# Table of volume per atom, shortest interatomic distance and width of the top valence band for crystals that contain germanium

We calculated the volume per atom, shortest interatomic distance and width of the top valence band of 9 crystals that contain germanium with PBEsol, using the unnamed code. The results are listed below.

| crystal | structure | volume per atom (Å³) | shortest distance (Å) | top valence band width (eV) |
|---|---|---|---|---|
| GeO2 | rutile | 9.43 | 1.884 | 1.90 |
| GeSe | GeS type | 20.83 | 2.559 | 1.97 |
| Mg2Ge | antifluorite | 21.48 | 2.756 | 2.73 |
| BaAg2GeS4 | I-42m | 22.76 | 2.224 | 1.42 |
| GeF4 | I-43m | 17.85 | 1.701 | 0.39 |
| ZnGeAs2 | chalcopyrite | 22.36 | 2.436 | 1.50 |
| In2Ge2O7 | C2/m | 13.01 | 1.735 | 0.25 |
| ZnCu2GeS4 | I-4 | 18.18 | 2.256 | 0.99 |
| ZnGeP2 | chalcopyrite | 19.69 | 2.334 | 1.50 |

Mg2Ge has the largest width of the top valence band in the table, 2.73 eV, and In2Ge2O7 has the smallest width of the top valence band, 0.25 eV. There is a tendency for the shortest interatomic distance to be larger when the width of the top valence band is larger. GeO2 and ZnCu2GeS4 run counter to this tendency. The width of the top valence band of GeO2 (1.90 eV) exceeds that of ZnCu2GeS4 (0.99 eV), whereas the shortest interatomic distance of GeO2 (1.884 Å) is smaller than that of ZnCu2GeS4 (2.256 Å).